**The elastic constant C11 and bulk modulus of crystals that contain oxygen, as calculated**

Here are 15 crystals that contain oxygen with their elastic constant C11 and bulk modulus, calculated with PBEsol using VASP.

\begin{tabular}{lrr}
\hline
crystal & C11 (GPa) & bulk modulus (GPa) \\
\hline
MgSO4 (I-4) & 28 & 11 \\
BaTeO4 (I4\_1/a) & 101 & 62 \\
MgHgO2 (P3m1) & 118 & 100 \\
SnSiO4 (F-43m) & 124 & 109 \\
Zn2GeO4 (I-42d) & 140 & 113 \\
Mg2ZnCdO4 (P-4m2) & 190 & 122 \\
LaCeO3 (P3m1) & 213 & 126 \\
PbBiO3 (cubic perovskite) & 231 & 125 \\
PdO (P4\_2/mmc) & 240 & 184 \\
Ba2HfO4 (I4/mmm) & 248 & 121 \\
PbTiO3 (P4mm) & 250 & 81 \\
Ba2TiMnO6 (Fm-3m) & 312 & 180 \\
HfSnPb2O6 (P4/mmm) & 321 & 173 \\
CaTi2SnO6 (Fm-3m) & 340 & 190 \\
NbVAg2O6 (Fm-3m) & 345 & 213 \\
\hline
\end{tabular}

On the whole, the bulk modulus rises with the elastic constant C11 in this table. Against this, PbTiO3 has a higher elastic constant C11 than Mg2ZnCdO4 (250 GPa against 190 GPa), while its bulk modulus is lower: 81 GPa against 122 GPa. The 3 crystals that contain magnesium have a mean bulk modulus of 78 GPa, and the others one of 140 GPa. Of all the crystals here, NbVAg2O6 has the highest bulk modulus (213 GPa) and MgSO4 the lowest (11 GPa).